For 11 crystals that contain antimony I ran r2SCAN+SOC calculations in the unnamed plane-wave code to get the shear modulus, density and volume per atom. The values are in the table.

| crystal | shear modulus (GPa) | density (g/cm³) | volume per atom (Å³) |
|---|---|---|---|
| AlIn2Sb3 (P-3m1) | 18 | 6.46 | 26.65 |
| InSb (rock salt) | 22 | 6.95 | 28.27 |
| In4SbAsP2 (R3m) | 28 | 5.20 | 28.66 |
| Ga3In2Sb5 (C2) | 28 | 5.56 | 31.26 |
| GaInSbAs (R3m) | 31 | 5.52 | 28.67 |
| Ga7Sb3As4 (R3) | 41 | 5.43 | 25.19 |
| Al4SbAsP2 (R3m) | 44 | 3.28 | 23.17 |
| Ga4SbAsP2 (R3m) | 46 | 4.87 | 22.91 |
| Ga7Sb3P4 (R3) | 46 | 4.92 | 23.54 |
| VRuSb (half-Heusler) | 54 | 8.39 | 18.07 |
| TaRuSb (half-Heusler) | 78 | 11.51 | 19.41 |

TaRuSb has the highest shear modulus in the table (78 GPa), and AlIn2Sb3 has the lowest shear modulus (18 GPa). Crystals with a higher shear modulus mostly have a smaller volume per atom, though not in every case. GaInSbAs and AlIn2Sb3 do not fit the trend: shear modulus 31 GPa against 18 GPa, yet volume per atom 28.67 Å³ against 26.65 Å³, so the volume per atom of GaInSbAs is larger. The series Al4SbAsP2 44 GPa, Ga4SbAsP2 46 GPa, In4SbAsP2 28 GPa gives no steady trend in the shear modulus down the group.